The table below lists maximum shift of a host atom and defect formation energy for 9 hafnium interstitials, calculated with MACE-MPA-0 in MACE.

| crystal | crystal structure | defect | max. shift of a host atom (Å) | defect formation energy (eV) |
|---|---|---|---|---|
| HfZn4SiO8 | I-4 | Hf interstitial, cell of 29 atoms | 1.794 | 0.67 |
| HfC | zinc blende | Hf interstitial, cell of 33 atoms | 0.243 | 0.69 |
| ZrHfO4 | I4_1/a | Hf interstitial, cell of 25 atoms | 2.395 | 3.79 |
| ThHf2O6 | P-31m | Hf interstitial, cell of 28 atoms | 0.410 | 4.02 |
| Hf | fcc | Hf interstitial, cell of 28 atoms | 1.235 | 4.25 |
| Hf3NbO8 | Pmm2 | Hf interstitial, cell of 25 atoms | 0.623 | 4.54 |
| Li2HfF6 | P-31m | Hf interstitial, cell of 28 atoms | 3.754 | 5.82 |
| Hf2PN | R-3m | Hf interstitial, cell of 29 atoms | 0.672 | 6.08 |
| Hf4BC3 | Pm-3m | Hf interstitial, cell of 33 atoms | 0.597 | 7.90 |

Maximum shift of a host atom is largest for the Hf interstitial in Li2HfF6 (3.754 Å) and smallest for the Hf interstitial in HfC (0.243 Å). Knowing defect formation energy gives no clear indication of maximum shift of a host atom for these crystals.

Only neutral defects are considered. The atoms involved are exchanged with the pure elements.